## Crystals that contain sulfur, calculated Poisson's ratio and shear modulus

We calculated Poisson's ratio and shear modulus for 8 crystals that contain sulfur with SevenNet-l3i5, using SevenNet 0.13.0. The table gives the results.

```json
[
  {"crystal": "NaLiS2 (P6_3/mmc)", "Poisson's ratio": 0.402, "shear modulus (GPa)": 4.5},
  {"crystal": "Li2S (P6_3/mmc)", "Poisson's ratio": 0.371, "shear modulus (GPa)": 11.4},
  {"crystal": "CdS (wurtzite)", "Poisson's ratio": 0.371, "shear modulus (GPa)": 15.1},
  {"crystal": "Cd4SeS3 (P3m1)", "Poisson's ratio": 0.365, "shear modulus (GPa)": 15.2},
  {"crystal": "ZrSnS4 (Pc)", "Poisson's ratio": 0.305, "shear modulus (GPa)": 23.2},
  {"crystal": "SnS2O6 (Pa-3)", "Poisson's ratio": 0.270, "shear modulus (GPa)": 23.3},
  {"crystal": "Sc4Se2SO3 (C2)", "Poisson's ratio": 0.370, "shear modulus (GPa)": 27.5},
  {"crystal": "TaNbS8 (P422)", "Poisson's ratio": 0.274, "shear modulus (GPa)": 29.1}
]
```

Of the crystals listed, NaLiS2 has the highest Poisson's ratio (0.402) and SnS2O6 the lowest Poisson's ratio (0.270). In most cases, the Poisson's ratio decreases as the shear modulus increases. Sc4Se2SO3 departs from this. Its shear modulus is higher than that of ZrSnS4 (27.5 GPa against 23.2 GPa), yet its Poisson's ratio is higher (0.370 against 0.305).